For 6 crystals of four elements, the minimum direct gap and effective electron mass were calculated with optB88-vdW using CP2K. The results are collected in the following table. Prior to these calculations, all structures were relaxed with LDA.

\begin{tabular}{lrr}
\hline
crystal & minimum direct gap (eV) & electron mass (mₑ) \\
\hline
Al2In2SbAs3 (Pm) & 0.51 & 0.05 \\
Al2In2As3P (Pm) & 0.91 & 0.08 \\
SiGeSn2N4 (Pmc2\_1) & 1.38 & 0.30 \\
HfSi4GeN8 (R3m) & 1.73 & 0.35 \\
Zn2SiGeN4 (P2\_1) & 2.96 & 0.28 \\
Mg2SiGeN4 (P2\_1) & 3.92 & 0.32 \\
\hline
\end{tabular}

The effective electron mass ranges from 0.05 mₑ for Al2In2SbAs3 to 0.35 mₑ for HfSi4GeN8. Crystals with a larger effective electron mass tend to have a larger minimum direct gap as well, although the relation is not strict. One departure from the trend concerns SiGeSn2N4 and Zn2SiGeN4. With an effective electron mass of 0.30 mₑ, SiGeSn2N4 lies above Zn2SiGeN4 at 0.28 mₑ, but its minimum direct gap, 1.38 eV, is smaller than that of Zn2SiGeN4, 2.96 eV.